## How films that contain indium compare in band gap and electron affinity

Here we compare 16 films that contain indium by their band gap and electron affinity. Every value comes from an r2SCAN calculation in VASP 6.6.1. Before these calculations, PBEsol relaxes the crystal structures.

```json
[
  {"crystal": "In3SbPN(11-20)", "crystal structure": "P3m1", "film": "8.1 Å", "band gap (eV)": 0.265, "electron affinity (eV)": 4.48},
  {"crystal": "ScInN2(110)", "crystal structure": "P4/mmm", "film": "4.6 Å", "band gap (eV)": 0.304, "electron affinity (eV)": 3.56},
  {"crystal": "YScIn2N4(010)", "crystal structure": "Cm", "film": "8.3 Å", "band gap (eV)": 0.324, "electron affinity (eV)": 3.65},
  {"crystal": "In2PBr(100)", "crystal structure": "Pmn2_1", "film": "8.3 Å", "band gap (eV)": 0.687, "electron affinity (eV)": 4.41},
  {"crystal": "Al5InN6(010)", "crystal structure": "C2/m", "film": "13.3 Å", "band gap (eV)": 0.697, "electron affinity (eV)": 3.84},
  {"crystal": "AlGa2In2P5(11-20)", "crystal structure": "R3m", "film": "6.0 Å", "band gap (eV)": 0.759, "electron affinity (eV)": 4.84},
  {"crystal": "GaInBiAs(11-20)", "crystal structure": "R3m", "film": "8.8 Å", "band gap (eV)": 0.828, "electron affinity (eV)": 3.77},
  {"crystal": "In3SbAsP(010)", "crystal structure": "Imm2", "film": "8.7 Å", "band gap (eV)": 0.985, "electron affinity (eV)": 3.91},
  {"crystal": "InAlSb2(11-20)", "crystal structure": "R3m", "film": "9.0 Å", "band gap (eV)": 0.992, "electron affinity (eV)": 3.97},
  {"crystal": "InBr(010)", "crystal structure": "Cmcm", "film": "18.1 Å", "band gap (eV)": 1.178, "electron affinity (eV)": 3.22},
  {"crystal": "GaIn4Sb5(100)", "crystal structure": "Imm2", "film": "4.6 Å", "band gap (eV)": 1.270, "electron affinity (eV)": 3.71},
  {"crystal": "LiInTe2(11-20)", "crystal structure": "P3m1", "film": "11.3 Å", "band gap (eV)": 1.325, "electron affinity (eV)": 4.29},
  {"crystal": "Al3In2As5(11-20)", "crystal structure": "R3m", "film": "8.3 Å", "band gap (eV)": 1.414, "electron affinity (eV)": 4.03},
  {"crystal": "In2O3(0001)", "crystal structure": "R-3c", "film": "9.7 Å", "band gap (eV)": 1.937, "electron affinity (eV)": 4.87},
  {"crystal": "Al3In2AsP4(11-20)", "crystal structure": "R3m", "film": "4.0 Å", "band gap (eV)": 2.317, "electron affinity (eV)": 3.63},
  {"crystal": "ScAl2InO6(010)", "crystal structure": "P2_1/c", "film": "7.7 Å", "band gap (eV)": 3.006, "electron affinity (eV)": 3.59}
]
```

Between InBr(010), at 3.22 eV, and In2O3(0001), at 4.87 eV, lie the electron affinities of all the other crystals. We find no obvious pattern linking the band gap to the electron affinity across the table. The mean electron affinity reaches 3.60 eV in the 3 crystals that contain scandium and 4.07 eV in the remaining crystals.